### Calculated effective electron mass and minimum direct gap for crystals of space group Pm

Below you'll find effective electron mass and minimum direct gap for 7 crystals of space group Pm. These are calculated values (PBE, run in GPAW).

| crystal | electron mass (mₑ) | minimum direct gap (eV) |
|---|---|---|
| Al3SbAs2 | 0.117 | 0.9 |
| GeSn2N4 | 0.126 | 0.3 |
| CaZn3O4 | 0.218 | 1.3 |
| KNaH2Se2 | 0.316 | 2.3 |
| Al4Sb2AsP | 0.337 | 0.8 |
| HfSi5C6 | 0.447 | 1.5 |
| ZrHfTi2S8 | 0.481 | 0.6 |

Comparing the effective electron mass with the minimum direct gap across the table, there is no clear pattern. The largest effective electron mass here belongs to ZrHfTi2S8, at 0.481 mₑ. The smallest effective electron mass belongs to Al3SbAs2, at 0.117 mₑ.